### A table of formation energy and mean nearest-neighbour distance for crystals that contain lanthanum

This table gives calculated values of formation energy and mean nearest-neighbour distance for 11 crystals that contain lanthanum. The calculations were done with PBEsol in VASP. The mean atomic mass in the table is not a result of the calculations. It follows directly from the chemical formula.

```
crystal       structure  formation energy (eV/atom)  mean nearest-neighbour distance (Å)  mean atomic mass (u)
La2Mn2I           P-6m2                      -0.446                               2.8083                   103
LaAl2FeO6        P4/mmm                      -2.476                               1.9815                    34
KLaH2             P-3m1                      -0.219                               2.6170                    45
NaLaNi4Si2        P-6m2                      -0.430                               2.4542                    57
LaCuPb         P6_3/mmc                      -0.420                               2.8934                   137
La2CoSiO6        P4/mmm                      -2.787                               1.9684                    46
Ba2LaTlCu2O7       Pmm2                      -1.939                               2.1636                    66
La4Sn3            I-43d                      -0.793                               3.2250                   130
LaSbTe           P4/nmm                      -1.295                               3.1685                   129
La2In8Rh         P4/mmm                      -0.507                               3.0480                   118
La3Fe4Ru4B6        Fmm2                      -0.381                               2.2227                    65
```

The mean nearest-neighbour distance ranges from 1.9684 Å for La2CoSiO6 up to 3.2250 Å for La4Sn3. In most cases, a crystal whose mean nearest-neighbour distance is larger also has a higher mean atomic mass. Compare KLaH2 with Ba2LaTlCu2O7. Although KLaH2 has the larger mean nearest-neighbour distance of the two (2.6170 Å and 2.1636 Å), its mean atomic mass of 45 u is lower than the 66 u of Ba2LaTlCu2O7.